# Table of birefringence and elastic constant C12 for crystals of two elements

Listed are 18 crystals of two elements with their birefringence and elastic constant C12, each calculated with PBEsol in Quantum ESPRESSO 7.5.

```
crystal               birefringence, extraordinary less ordinary index  C12 (GPa)
KN3 (P4/mmm)                                                    0.4223       5.16
LiO (P6_3/mmc)                                                  0.3282      58.48
HfO2 (rutile)                                                   0.1291     197.23
BP (wurtzite)                                                   0.0836      63.26
MgSe (wurtzite)                                                 0.0320      40.90
SiS2 (I-42d)                                                    0.0255      -3.30
InF3 (R-3c)                                                     0.0141     -11.51
LiF (wurtzite)                                                  0.0051      45.52
MgTe (rock salt)                                                0.0000      25.10
CaCl2 (fluorite)                                                0.0000      17.69
Li2Te (antifluorite)                                            0.0000      16.77
MgF2 (fluorite)                                                 0.0000      29.21
GeC (zinc blende)                                               0.0000     113.86
HfO2 (fluorite)                                                 0.0000     107.86
CaO (rock salt)                                                 0.0000      59.26
Si3N4 (Fd-3m)                                                   0.0000     194.40
NaI (rock salt)                                                 0.0000       7.62
Y2O3 (P-3m1)                                                   -0.0426     149.48
```

No evident pattern links the birefringence to the elastic constant C12 among these crystals. For the 5 crystals that contain oxygen, the elastic constant C12 averages 114.46 GPa. The remaining crystals average 41.90 GPa.